## Lattice parameter a and effective electron mass for a set of crystals of space group Pmm2 that contain oxygen

This entry covers 12 crystals of space group Pmm2 that contain oxygen. Their lattice parameter a and effective electron mass were calculated with rVV10, using the unnamed plane-wave code.

```
crystal    a (Å)  electron mass (mₑ)
ZnGe3O4     4.10               0.796
Ba2TaBiO6   4.09               1.137
ScTaPb2O6   4.07               0.328
LaNbPb2O6   4.04               0.399
NbPb2SbO6   4.00               0.486
NbPb2BiO6   3.98               0.524
Ca2NbBiO6   3.93               2.057
Ca2TaBiO6   3.93               2.254
TaSn2BiO6   3.92               0.591
NbSn2BiO6   3.92               0.604
HfTi2GeO8   3.15               0.533
HfSi2GeO8   2.96               0.395
```

The lattice parameter a is largest for ZnGe3O4, with 4.10 Å. It is smallest for HfSi2GeO8, with 2.96 Å. No clear link between effective electron mass and lattice parameter a appears here. The 3 crystals that contain germanium have a mean lattice parameter a of 3.40 Å. The others have a mean of 3.99 Å. The effective electron mass hardly separates LaNbPb2O6 (0.399 mₑ) from HfSi2GeO8 (0.395 mₑ). The lattice parameter a does, with 4.04 Å against 2.96 Å. Not every crystal here is known to be makeable. Some of them exist only as calculations.